The table lists the elastic constant C33, bulk modulus, band gap and elastic constant C13 of 12 crystals that contain tin, as calculated at the rev-vdW-DF2 level with VASP.

| crystal | structure | C33 (GPa) | bulk modulus (GPa) | band gap (eV) | C13 (GPa) |
|---|---|---|---|---|---|
| Ge3SnO6 | R3 | 23 | 42 | 2.94 | 12.4 |
| SnPbCl4 | R-3m | 16 | 19 | 2.26 | 15.3 |
| SnIBr | P3m1 | 19 | 15 | 1.84 | 10.2 |
| SnPb3O6 | R3 | 36 | 55 | 1.47 | 45.3 |
| SnPbBr6 | P312 | 17 | 9 | 1.15 | 2.6 |
| ZnSnSeS | R3m | 29 | 27 | 0.84 | 11.5 |
| SnPbO2 | P4mm | 29 | 36 | 0.74 | 17.0 |
| GeSnTeS | R3m | 42 | 38 | 0.36 | 25.0 |
| SnSe2 | R-3m | 23 | 28 | 0.30 | 12.9 |
| SnO | P4/nmm | 33 | 39 | 0.21 | 14.4 |
| Al2CdSnO6 | P-3m1 | 63 | 92 | 0.00 | 84.1 |
| WSnSe4 | P-6m2 | 37 | 38 | 0.00 | 20.2 |

A higher elastic constant C13 is, in most cases, accompanied by a higher elastic constant C33. Not every pair fits. For SnPbCl4 the elastic constant C13 is 15.3 GPa and the elastic constant C33 is 16 GPa. For ZnSnSeS they are 11.5 GPa and 29 GPa. The elastic constant C33 of SnPbCl4 is lower, although its elastic constant C13 is higher. The extremes of the elastic constant C33 are given by Al2CdSnO6 with 63 GPa at the upper end and by SnPbCl4 with 16 GPa at the lower end.